# Calculated band gaps of crystals of space group R3

VASP calculations at the LAK level gave the band gaps of 6 crystals of space group R3 shown in the table. Before the calculations, the structures were relaxed using PBEsol. The mean atomic mass depends only on the formula and is therefore not a calculated result.

| crystal | band gap (eV) | mean atomic mass (u) |
|---|---|---|
| LiCuIr2O6 | 0.00 | 55.09 |
| Ti2CdSnO6 | 1.70 | 42.28 |
| ScFe2BiO6 | 0.00 | 46.16 |
| NiRu3Si4 | 0.00 | 59.28 |
| Li2TaSbO6 | 3.98 | 41.26 |
| Li7VO6 | 2.30 | 13.97 |

For most crystals in the table, a higher mean atomic mass corresponds to a smaller band gap. Li2TaSbO6 has a higher mean atomic mass than Li7VO6 (41.26 u against 13.97 u), but its band gap is larger (3.98 eV against 2.30 eV). For the 3 crystals that contain lithium, the mean band gap is 2.09 eV. The rest have a mean of 0.57 eV.

Whether all of these crystals can actually be made is not shown by such calculations. Several exist only on paper.